# Computed minimum direct gap and mean nearest-neighbour distance for a set of crystals of four elements

For 15 crystals of four elements, the minimum direct gap and mean nearest-neighbour distance were computed with AM05 using SIESTA, and the results are collected in the following table. No calculation is involved in the mean atomic mass, which is determined by the formula.

| crystal | structure | minimum direct gap (eV) | mean atomic mass (u) | mean nearest-neighbour distance (Å) |
|---|---|---|---|---|
| AlGaCu2O4 | P-3m1 | 2.049 | 36.0 | 1.88 |
| Cs2TaAgS4 | Fddd | 2.684 | 85.4 | 2.64 |
| CdPb2Se2S | Immm | 1.052 | 119.5 | 2.84 |
| MgSnBi2O6 | R3 | 3.130 | 65.7 | 2.13 |
| ZnCd3Te2Se2 | P3m1 | 0.199 | 102.0 | 2.67 |
| CsYCdSe3 | Cmcm | 2.243 | 95.2 | 2.85 |
| HfSiGe2O8 | P3m1 | 2.877 | 40.0 | 1.71 |
| ZnBe3SO3 | Pm | 1.738 | 21.6 | 1.74 |
| AlGaSbAs | P3m1 | 0.373 | 73.3 | 2.53 |
| KNaSeO4 | P-3m1 | 3.109 | 29.3 | 1.93 |
| Mg4SbNCl2 | I-4m2 | 0.629 | 38.0 | 2.42 |
| InCuW2O8 | C2/c | 0.735 | 56.2 | 1.90 |
| CsLiWO4 | F-43m | 4.765 | 55.4 | 2.04 |
| La2ScAlO6 | P-6m2 | 3.414 | 44.6 | 2.05 |
| AlGaIn4N6 | P3 | 0.478 | 53.3 | 2.02 |

In general, the mean nearest-neighbour distance is larger where the mean atomic mass is higher. This does not hold for InCuW2O8 compared with Mg4SbNCl2. With a higher mean atomic mass, 56.2 u versus 38.0 u, InCuW2O8 nonetheless has a smaller mean nearest-neighbour distance, 1.90 Å versus 2.42 Å. Similarly, the results for HfSiGe2O8 and KNaSeO4 do not fit the tendency. With 40.0 u and 29.3 u, respectively, the mean atomic mass is higher for HfSiGe2O8, but the mean nearest-neighbour distance of HfSiGe2O8, 1.71 Å, is smaller than that of KNaSeO4, 1.93 Å. Of the crystals listed, CsYCdSe3 has the largest mean nearest-neighbour distance, 2.85 Å, and HfSiGe2O8 has the smallest mean nearest-neighbour distance, 1.71 Å.